Table of formation energy, volume per atom and density for crystals of space group P-6m2 that contain nitrogen

For 7 crystals of space group P-6m2 that contain nitrogen I computed formation energy, volume per atom and density at the LDA level in VASP. The table gives the values.

| crystal | formation energy (eV/atom) | volume per atom (Å³) | density (g/cm³) |
|---|---|---|---|
| InBAsN | 0.41 | 17.8 | 5.008 |
| AlB2PN2 | -0.28 | 12.7 | 2.351 |
| Zr2Nb3N5 | -1.65 | 11.0 | 8.030 |
| Hf2Nb3N5 | -1.67 | 10.8 | 10.833 |
| Ti2Nb3N5 | -1.69 | 10.0 | 7.348 |
| TiTaN2 | -1.82 | 9.7 | 10.941 |
| HfTi3N4 | -2.06 | 9.6 | 8.134 |

The largest value of density in this set, 10.941 g/cm³, is that of TiTaN2. The smallest, 2.351 g/cm³, is that of AlB2PN2. Crystals with a higher formation energy mostly have a lower density. This does not hold for InBAsN and AlB2PN2. Although InBAsN has the higher formation energy (0.41 eV/atom against -0.28 eV/atom), its density of 5.008 g/cm³ is higher than that of AlB2PN2, 2.351 g/cm³. For the series Ti2Nb3N5 7.348 g/cm³, Zr2Nb3N5 8.030 g/cm³, Hf2Nb3N5 10.833 g/cm³, in which one element moves down its group, I find that the density increases steadily.

As is usual for LDA, the volumes are expected to be slightly smaller than measured and the densities slightly higher.